## Electron affinity and band gap for films that contain zirconium

Calculated values of electron affinity and band gap for 9 films that contain zirconium follow. Method: PBE. Program: Quantum ESPRESSO 7.5. Structures: relaxed with PBEsol before these calculations.

| crystal | crystal structure | film | electron affinity (eV) | band gap (eV) |
|---|---|---|---|---|
| Zr3Sn3Te2S10(110) | – | 8 Å, Te at the surface | 5.27 | 0.31 |
| ZrSnS4(110) | – | 8 Å, S at the surface | 5.24 | 0.93 |
| Zr2SO3(100) | – | 10 Å, S at the surface | 5.17 | 1.40 |
| Zr2AuIrSn2(11-20) | R3m | 4.5 Å | 3.94 | 0.16 |
| ZrGeO4(100) | I-4m2 | 5.7 Å | 3.64 | 2.70 |
| ZrS2(010) | P2_1/c | 12.7 Å | 3.36 | 0.76 |
| ZrSiO4(001) | – | 8 Å, O at the surface | 3.21 | 4.17 |
| ZrO2(100) | P4_2/nmc | 3.6 Å | 2.49 | 3.61 |
| ZrHfO4(001) | – | 7 Å, O at the surface | 2.07 | 3.71 |

ZrSiO4(001) has the largest band gap in the table (4.17 eV), and Zr2AuIrSn2(11-20) has the smallest band gap (0.16 eV). A larger band gap mostly goes with a smaller electron affinity in this table. ZrSnS4(110) has a larger band gap than Zr2AuIrSn2(11-20) (0.93 eV against 0.16 eV). Its electron affinity is nevertheless larger: 5.24 eV against 3.94 eV. The 5 crystals that contain oxygen have a mean band gap of 3.12 eV, the others one of 0.54 eV.